Below are 7 crystals that contain fluorine. We calculated their density and elastic constant C33 with r2SCAN, using VASP 6.6.1.

| crystal | density (g/cm³) | C33 (GPa) |
|---|---|---|
| HfSF2 (P4/mmm) | 5.07 | 360 |
| InF3 (R-3c) | 4.88 | 77 |
| GaF3 (R-3c) | 4.56 | 154 |
| BaTiF6 (R-3m) | 4.36 | 121 |
| AlF3 (R-3c) | 3.26 | 193 |
| MgF2 (rutile) | 3.21 | 215 |
| ZrSF2 (P4/mmm) | 3.15 | 325 |

InF3 has the lowest elastic constant C33 of all entries. HfSF2 has the highest elastic constant C33. Knowing the density of a crystal in this table does not help you guess its elastic constant C33.